### Crystals that contain fluorine: band gap and density

The following table contains the band gap and density of 13 crystals that contain fluorine. None of the values are measured. They were obtained from calculations with r2SCAN in VASP 6.6.1.

```
crystal           structure  band gap (eV)  density (g/cm³)
Cs2ZrF6               P-3m1           7.63              4.5
KLi3F4                Pm-3m           6.76              2.3
NaScF4                  P-6           6.63              3.8
ScTlF4               P4/mmm           4.91              5.0
Rb2AgBiF6             Fm-3m           2.85              5.0
AsF3                  Fm-3m           2.75              5.7
MgV2ZnF10                C2           0.99              3.7
BaAgF3     cubic perovskite           0.66              5.5
VInAgF6               F-43m           0.00              4.2
MgPbF6               P4/mmm           0.00              4.1
BaGaGeF              P4/nmm           0.00              5.6
KNaPdF4                Fmm2           0.00              3.6
LiGaPdF6              P-31c           0.00              4.8
```

Sorting the crystals by band gap reveals no consistent pattern in their density. A similar band gap does not guarantee a similar density. For KLi3F4 the two values are 6.76 eV and 2.3 g/cm³, and for NaScF4 they are 6.63 eV and 3.8 g/cm³.